### Formation energy and band gap of crystals that contain selenium

For this table we took 18 crystals that contain selenium and ran PBE calculations in GPAW to get their formation energy and band gap. We did not compute the mean atomic mass. We just read it off the chemical formula.

\begin{tabular}{lrrrr}
\hline
crystal & structure & formation energy (eV/atom) & band gap (eV) & mean atomic mass (u) \\
\hline
RuGeSe4 & Cmmm & 0.0009 & 0.00 & 82 \\
Sb4Te5Se & Cm & -0.1406 & 0.27 & 120 \\
CrAuSe2 & P-3m1 & -0.1677 & 0.00 & 102 \\
Pd4SeS7 & R3 & -0.2013 & 0.00 & 61 \\
Ni2SeS & P-6m2 & -0.2356 & 0.00 & 57 \\
LiBSe2 & R3m & -0.3038 & 0.00 & 44 \\
Cd4Hg4Te3Se4S & Imm2 & -0.3752 & 0.00 & 124 \\
Cd3Pb3Te3Se2S & Cm & -0.4069 & 0.17 & 128 \\
CdPbSe2 & P4/mmm & -0.4718 & 0.00 & 119 \\
CdPb2Se3 & P-3m1 & -0.5267 & 0.51 & 127 \\
Cd8Te3Se2S3 & Pm & -0.5493 & 0.38 & 96 \\
ZnCd2HgSe3S & Pm & -0.5496 & 0.23 & 95 \\
Na2WSe4 & spinel & -0.6067 & 1.26 & 78 \\
MgAlSe2I & P2/m & -0.7297 & 1.00 & 67 \\
MgZn2CdSe4 & P3m1 & -0.8060 & 0.90 & 73 \\
Li2VSe2 & P-4m2 & -0.8203 & 0.00 & 45 \\
Mg6Te5Se & P31m & -0.9375 & 2.27 & 72 \\
Mg2BeSeS2 & P3m1 & -1.1241 & 2.52 & 33 \\
\hline
\end{tabular}

We grouped together the 4 crystals that contain magnesium. Their band gap averaged 1.67 eV, while the other crystals averaged 0.20 eV. There was a rough trend the other way round: a larger band gap tended to come with a lower formation energy. Sb4Te5Se and CdPbSe2 were among the cases that broke the trend. With 0.27 eV, Sb4Te5Se had a band gap that was larger than the 0.00 eV of CdPbSe2, and still its formation energy of -0.1406 eV/atom was higher than the -0.4718 eV/atom of CdPbSe2.